Transverse speed of sound, Drude plasma energy and Young's modulus in crystals of the CsCl type, computed values

Calculated values only: transverse speed of sound, Drude plasma energy and Young's modulus of 8 crystals of the CsCl type, obtained with GPAW at the PBE level.

| crystal | transverse speed of sound (km/s) | Drude plasma energy (eV) | Young's modulus (GPa) |
|---|---|---|---|
| KNa | 1.466 | 3.97 | 5 |
| LuHg | 1.499 | 5.14 | 76 |
| YCu | 2.370 | 5.04 | 87 |
| LuAu | 1.667 | 5.79 | 102 |
| TaNb | 2.012 | 8.87 | 140 |
| NbW | 2.434 | 8.10 | 216 |
| AlRh | 3.324 | 4.85 | 228 |
| GaRu | 2.994 | 7.32 | 239 |

In general, Young's modulus and transverse speed of sound go up together here, with a few departures. Not every pair fits. LuAu has 102 GPa for the Young's modulus and YCu has 87 GPa, but the transverse speed of sound of LuAu (1.667 km/s) is lower than that of YCu (2.370 km/s). Between KNa (5 GPa) and GaRu (239 GPa) lies the whole spread of Young's modulus in this table.